Effective electron mass, mean nearest-neighbour distance and effective hole mass of crystals of space group I-42d: calculated values

For 12 crystals of space group I-42d, the effective electron mass, mean nearest-neighbour distance and effective hole mass were calculated with the unnamed plane-wave code at the HSE06 level. The results are given in the table.

```
crystal,electron mass (mₑ),mean nearest-neighbour distance (Å),hole mass (mₑ)
GeS2,0.738,2.2257,0.67
GeSe2,0.665,2.3692,0.51
SiS2,0.509,2.1358,1.14
CaSiAs2,0.444,2.4938,0.29
MgSiAs2,0.335,2.4239,0.26
CdSiP2,0.330,2.3333,0.30
LiInS2,0.312,2.4498,0.72
NaInS2,0.296,2.5450,0.73
LiGaSe2,0.259,2.4500,0.47
MgHgTe2,0.123,2.8087,0.27
GaCuTe2,0.100,2.6073,0.22
InAuS2,0.066,2.4933,0.17
```

Where the effective electron mass is larger, the mean nearest-neighbour distance is mostly smaller. Not every pair fits. For CaSiAs2 the effective electron mass is 0.444 mₑ and the mean nearest-neighbour distance is 2.4938 Å. For LiInS2 they are 0.312 mₑ and 2.4498 Å. The mean nearest-neighbour distance of CaSiAs2 is larger, although its effective electron mass is larger. For NaInS2 relative to InAuS2, too, the tendency is not observed. With 0.296 mₑ against 0.066 mₑ, the effective electron mass of NaInS2 is larger, whereas its mean nearest-neighbour distance of 2.5450 Å is larger than the value of 2.4933 Å found for InAuS2. The mean nearest-neighbour distance ranges from 2.1358 Å for SiS2 to 2.8087 Å for MgHgTe2.